**Calculated band gap, maximum atomic spin moment and mean nearest-neighbour distance of crystals of space group R3**

The 13 crystals of space group R3 in the table are listed with their band gap, maximum atomic spin moment and mean nearest-neighbour distance. These were obtained from calculations with PBE in VASP 6.6.1.

| crystal | band gap (eV) | max. spin moment of an atom (μB) | mean nearest-neighbour distance (Å) |
|---|---|---|---|
| YMnO3 | 0.6 | 4.106 | 2.010 |
| ZrTiNi2O6 | 1.1 | 1.551 | 1.981 |
| V2AgSbO6 | 0.0 | 1.263 | 1.961 |
| TiCo2SnO6 | 0.2 | 2.572 | 1.983 |
| LaFe2BiO6 | 0.8 | 3.696 | 2.047 |
| FeCo3Si3Ge | 0.0 | 0.508 | 2.322 |
| FeRuBi2O6 | 0.0 | 3.678 | 2.088 |
| TiRu2BiO6 | 0.0 | 0.502 | 2.029 |
| Na3GdBr6 | 2.2 | 6.765 | 2.886 |
| ScMn2SbO6 | 0.8 | 4.446 | 2.042 |
| AlFeBi2O6 | 0.9 | 3.957 | 2.005 |
| Ti2MnZnO6 | 1.2 | 4.328 | 1.927 |
| LaTiRu2O6 | 0.0 | 0.499 | 2.049 |

Mean band gap: 0.0 eV for the 3 crystals that contain ruthenium, 0.8 eV for the rest. The maximum atomic spin moment and the band gap tend to rise together. YMnO3 and ZrTiNi2O6 run against this tendency. YMnO3 has the larger maximum atomic spin moment, 4.106 μB against 1.551 μB, but its band gap, 0.6 eV, is smaller than the 1.1 eV of ZrTiNi2O6. Calculated with PBE, band gaps usually come out smaller than measured.